This table gives 15 crystals of four elements and their maximum zone-centre phonon frequency without LO shift and mean nearest-neighbour distance. All values come from r2SCAN calculations run in the unnamed plane-wave code.

```
crystal,"max. phonon at Γ, no LO shift (cm⁻¹)",mean nearest-neighbour distance (Å)
Ba2TaGaO6 (P4/mmm),706.78,2.141
LuYAl2O6 (I-42m),810.43,1.955
Sc2Ga2InN5 (C2/m),671.20,2.155
SnPb3TeSe3 (Cm),124.55,2.939
ScIn2BN4 (P3m1),1248.57,1.919
Zn5HgSe2S4 (P3m1),335.20,2.364
TaWSi2Ge2 (P4/mmm),407.80,2.644
LiZnPS4 (I-4),547.99,2.147
Zr2TaC2N (P-3m1),635.73,2.280
YAg2B2C (I4/mmm),1451.02,1.959
Sr2SiGeO6 (Fm-3m),825.40,1.991
La2TlCdAg4 (P4/mmm),134.83,3.111
GaIn2SbAs2 (P-3m1),150.39,2.806
Mg2Zn3SeS4 (I-4m2),401.38,2.388
AuCSN (R3m),2190.56,1.515
```

- Most crystals with a higher maximum zone-centre phonon frequency without LO shift show a smaller mean nearest-neighbour distance.
- The tendency does not hold for TaWSi2Ge2 and Zn5HgSe2S4. The maximum zone-centre phonon frequency without LO shift of TaWSi2Ge2 is higher: 407.80 cm⁻¹ against 335.20 cm⁻¹. But its mean nearest-neighbour distance is larger: 2.644 Å against 2.364 Å.
- Of the crystals in the table, La2TlCdAg4 has the largest mean nearest-neighbour distance, at 3.111 Å. AuCSN has the smallest, at 1.515 Å.